The following table gives the formation energy and mean nearest-neighbour distance of 13 crystals that contain silver. The values are results of PBE calculations carried out in VASP. Unlike the other quantities, the mean atomic mass requires no calculation beyond the formula.

\begin{tabular}{lrrr}
\hline
crystal & formation energy (eV/atom) & mean atomic mass (u) & mean nearest-neighbour distance (Å) \\
\hline
GaAgO2 (I-42d) & -1.1616 & 52 & 2.01 \\
AgSn2SbO6 (R3) & -1.2281 & 56 & 2.10 \\
Ag4Te6CO (P-62m) & 0.2165 & 102 & 2.41 \\
CaAgOF (P4/nmm) & -1.9541 & 46 & 2.42 \\
Ni5Ag2 (C2/m) & 0.1948 & 73 & 2.49 \\
Al4AgRhRu2 (R-3m) & -0.6171 & 65 & 2.58 \\
Ni3Ag3Au2Sn4 (P2/m) & -0.0347 & 114 & 2.67 \\
NaLi4Ag3Se4 (P-43m) & -0.7750 & 58 & 2.72 \\
In3CuAg2Au9 (P3m1) & -0.0302 & 160 & 2.74 \\
GaAgTe2 (P-42\_1m) & -0.0665 & 108 & 2.83 \\
Ag2I3 (R-3c) & -0.2400 & 119 & 2.98 \\
InAg (P4mm) & 0.0189 & 111 & 3.03 \\
Lu3ScAg4 (Im-3m) & -0.3300 & 125 & 3.06 \\
\hline
\end{tabular}

The mean nearest-neighbour distance ranges from 2.01 Å for GaAgO2 to 3.06 Å for Lu3ScAg4. The mean nearest-neighbour distance and the mean atomic mass broadly go together: crystals whose mean nearest-neighbour distance is larger mostly have a higher mean atomic mass. The tendency fails for NaLi4Ag3Se4 relative to Ag4Te6CO: the mean nearest-neighbour distance is larger for NaLi4Ag3Se4 (2.72 Å, as against 2.41 Å), whereas the mean atomic mass is lower (58 u, as against 102 u). Similar values of mean nearest-neighbour distance need not imply similar values of mean atomic mass: Ag4Te6CO and CaAgOF have 2.41 Å and 2.42 Å, but 102 u and 46 u.